The table below lists effective hole mass and mean nearest-neighbour distance for 17 crystals of space group P-6m2, all calculated with LDA in SIESTA 5.4.2.

| crystal | hole mass (mₑ) | mean nearest-neighbour distance (Å) |
|---|---|---|
| B2PN | 0.106 | 1.68 |
| SiC | 0.667 | 1.82 |
| GaBAsN | 0.182 | 1.89 |
| SiSnC2 | 0.523 | 1.95 |
| CuAgBi2O4 | 1.473 | 2.03 |
| GePbC2 | 0.790 | 2.03 |
| Mg5HgO6 | 0.590 | 2.05 |
| Al2PN | 1.117 | 2.11 |
| ZnBeS2 | 0.488 | 2.18 |
| LiBiO2 | 0.228 | 2.27 |
| Al2SeS | 0.457 | 2.38 |
| GaInS2 | 0.285 | 2.43 |
| WMoSe2S2 | 0.715 | 2.46 |
| Al2TeSe | 0.293 | 2.54 |
| BaLiAs | 0.135 | 2.85 |
| Sr2IBr3 | 2.574 | 2.92 |
| Pb6TeSe5 | 0.268 | 2.99 |

The largest effective hole mass in the table belongs to Sr2IBr3 at 2.574 mₑ, and the smallest to B2PN at 0.106 mₑ. No clear trend links effective hole mass to mean nearest-neighbour distance in this set. These results say nothing about whether all the crystals can be made, and some of them exist only on paper.